Longitudinal speed of sound, bulk modulus, shear modulus and Poisson's ratio in crystals of space group Pm that contain sulfur, computed values

Each row is one of 10 crystals of space group Pm that contain sulfur. The columns give the longitudinal speed of sound, bulk modulus, shear modulus and Poisson's ratio. These are calculated values (PET-OMat-S, UPET).

| crystal | longitudinal speed of sound (km/s) | bulk modulus (GPa) | shear modulus (GPa) | Poisson's ratio |
|---|---|---|---|---|
| Ga4TeSeS2 | 3.387 | 30.74 | 13.2 | 0.312 |
| Mg5ZnSe5S | 4.605 | 47.07 | 17.2 | 0.337 |
| Cd5TeSe3S | 3.484 | 43.30 | 15.3 | 0.342 |
| Sn6Pb2Te2Se5S | 2.293 | 19.15 | 10.3 | 0.272 |
| ZnCd2HgSe2S2 | 3.616 | 48.75 | 18.0 | 0.335 |
| Mg2Zn2Te2SeS | 4.098 | 44.54 | 18.6 | 0.317 |
| Cd5Te3SeS | 3.278 | 38.56 | 14.1 | 0.337 |
| Mg3ZnTe2SeS | 4.133 | 41.62 | 15.9 | 0.330 |
| AlGaInTe2S2 | 2.786 | 22.63 | 9.0 | 0.324 |
| Zn7CdTe4Se2S2 | 3.915 | 48.50 | 22.4 | 0.300 |

The longitudinal speed of sound spans from 2.293 km/s for Sn6Pb2Te2Se5S to 4.605 km/s for Mg5ZnSe5S. As a rule, a higher shear modulus comes with a higher longitudinal speed of sound. There may be exceptions. The trend is not strict. For Zn7CdTe4Se2S2 the shear modulus is 22.4 GPa, for Mg5ZnSe5S it is 17.2 GPa. So Zn7CdTe4Se2S2 has the higher shear modulus. But the longitudinal speed of sound of Zn7CdTe4Se2S2 (3.915 km/s) is lower than that of Mg5ZnSe5S (4.605 km/s). Split the table into two groups. The 5 crystals that contain zinc have a mean longitudinal speed of sound of 4.073 km/s. The rest have a mean of 3.046 km/s.